### Computed band gap and effective electron mass across crystals that contain scandium

Calculations with vdW-DF2 in SIESTA 5.4.2 gave the band gap and effective electron mass shown here. The set covers 10 crystals that contain scandium. The crystal structures were relaxed beforehand with r2SCAN. Mean atomic mass is a property of the formula, not an output of the calculations.

| crystal | band gap (eV) | mean atomic mass (u) | electron mass (mₑ) |
|---|---|---|---|
| YScIn2N4 (Cm) | 1.117 | 52 | 0.15 |
| ScAlIn2N4 (Cm) | 1.625 | 45 | 0.20 |
| Sc3Al2GaN6 (Pmm2) | 1.003 | 29 | 0.40 |
| Sc2Hg3Sb4 (P-43m) | 0.392 | 131 | 0.45 |
| Sc3Al2InN6 (Pmm2) | 1.062 | 32 | 0.46 |
| Y2ScAg3O6 (C2/m) | 2.514 | 54 | 0.60 |
| Sc2TaBiO8 (I-4) | 1.669 | 51 | 1.57 |
| Sc2TaNbO8 (P2) | 3.601 | 41 | 1.89 |
| Sc2TaNbO8 (I-4) | 3.325 | 41 | 2.50 |
| Sc2TaVO8 (I-4) | 2.448 | 37 | 3.25 |

Top of the range in band gap: Sc2TaNbO8 (P2), 3.601 eV. Bottom: Sc2Hg3Sb4, 0.392 eV. A larger band gap usually goes with a larger effective electron mass in this table. Compare YScIn2N4 and Sc2Hg3Sb4. YScIn2N4 has the larger band gap, 1.117 eV against 0.392 eV. Its effective electron mass, 0.15 mₑ, is still smaller than the 0.45 mₑ of Sc2Hg3Sb4. ScAlIn2N4 and Sc3Al2InN6 are another exception. ScAlIn2N4 has the larger band gap, 1.625 eV against 1.062 eV. Yet its effective electron mass is smaller, 0.20 mₑ against 0.46 mₑ.

These results say nothing about whether each crystal can be made. Some of the crystals are only known on paper.